This table holds mean nearest-neighbour distance, lattice parameter c and band gap of 7 crystals with the wurtzite structure. Each value is an OFR2 result from VASP.

| crystal | mean nearest-neighbour distance (Å) | c (Å) | band gap (eV) |
|---|---|---|---|
| InN | 2.162 | 5.730 | 0.0 |
| GaP | 2.349 | 6.312 | 1.5 |
| CdS | 2.530 | 6.734 | 1.3 |
| InP | 2.545 | 6.817 | 0.8 |
| CdSe | 2.637 | 7.031 | 0.8 |
| HgSe | 2.663 | 7.115 | 0.0 |
| InSb | 2.814 | 7.554 | 0.0 |

Of all entries, InSb shows the largest mean nearest-neighbour distance (2.814 Å) and InN the smallest (2.162 Å). Every crystal holds the same rank in lattice parameter c as in mean nearest-neighbour distance.